### Computed volume per atom and density of crystals that contain tellurium

For 10 crystals that contain tellurium, the following table gives the volume per atom and density. These values come from calculations with PBE+D3(BJ), carried out in the unnamed plane-wave code. The mean atomic mass given in the table is not a result of the calculations but follows directly from the chemical formula.

\begin{tabular}{lrrr}
\hline
crystal & mean atomic mass (u) & volume per atom (Å³) & density (g/cm³) \\
\hline
Bi3SbTe6 (C2/m) & 151 & 33.09 & 7.60 \\
InBiSb2Te6 (R3m) & 133 & 31.68 & 6.99 \\
LaTe2 (Pmmn) & 131 & 30.87 & 7.07 \\
BiSb3Te5Se (Cm) & 129 & 30.58 & 7.01 \\
HfTaTe2Se2 (Cm) & 129 & 24.68 & 8.66 \\
In2Te3 (I4\_1/amd) & 122 & 29.37 & 6.93 \\
Ga4Te3Se (P3m1) & 93 & 28.62 & 5.37 \\
GaTeCl (Pnnm) & 78 & 28.57 & 4.51 \\
Ga3InTeS3 (P3m1) & 68 & 24.89 & 4.57 \\
Te3O4 (Pmmm) & 64 & 21.64 & 4.90 \\
\hline
\end{tabular}

The table suggests that the mean atomic mass follows the density in the same direction, so that a higher density generally goes along with a higher mean atomic mass. A counterexample is provided by HfTaTe2Se2, whose density of 8.66 g/cm³ is higher than the 6.99 g/cm³ of InBiSb2Te6, while its mean atomic mass (129 u) is nevertheless lower than the 133 u of InBiSb2Te6. Although the atoms of InBiSb2Te6 are heavier than those of HfTaTe2Se2, InBiSb2Te6 has the lower density. What decides the matter is the volume per atom, which is 31.68 Å³ for InBiSb2Te6 and 24.68 Å³ for HfTaTe2Se2. Because density is the mean atomic mass divided by this volume, the roomier arrangement wins out. If we separate out the 3 crystals that contain gallium, their mean density is 4.82 g/cm³, while the others average 7.02 g/cm³. HfTaTe2Se2 stands out with a density of 8.66 g/cm³, the highest in the table, while the density of GaTeCl, at 4.51 g/cm³, is the lowest. Calculations like these leave open whether every crystal listed here can be made. Some of them exist only on paper.